The table lists the net spin moments per atom of 15 crystals of space group R-3m, calculated with revTPSS in VASP. The geometries come from a prior relaxation with PBEsol. The mean atomic mass needs no calculation, since it follows from each formula.

```
crystal     net moment per atom (μB)  mean atomic mass (u)
Li2Cr3SeO8                     0.571                  26.9
Li2Cr3TeO8                     0.574                  30.4
MnO                            0.000                  35.5
NiO                            0.000                  37.3
InCuF4                         0.026                  42.4
MnS                            0.000                  43.5
SrEu2P2O8                      1.077                  44.7
Sc2Fe17C3                      1.497                  48.9
FeNi                           1.613                  57.3
TlCuF4                         0.079                  57.3
FeNi3                          1.130                  58.0
FeCo3                          1.869                  58.2
FePd                           1.594                  81.1
FePt                           1.612                 125.5
FePt3                          0.910                 160.3
```

The values FeNi 1.613 μB, FePd 1.594 μB, FePt 1.612 μB show that the net spin moment per atom is not monotonic down the group. For most crystals, the larger the net spin moment per atom, the higher the mean atomic mass. Compare FeNi and FePt3. With 1.613 μB, the net spin moment per atom of FeNi is larger than the 0.910 μB of FePt3, yet its mean atomic mass, 57.3 u, is lower than 160.3 u. FeNi and FePt have nearly the same net spin moment per atom (1.613 μB and 1.612 μB) but clearly different mean atomic masses (57.3 u and 125.5 u). A mean net spin moment per atom of 1.461 μB holds for the 7 crystals that contain iron. The rest average 0.291 μB.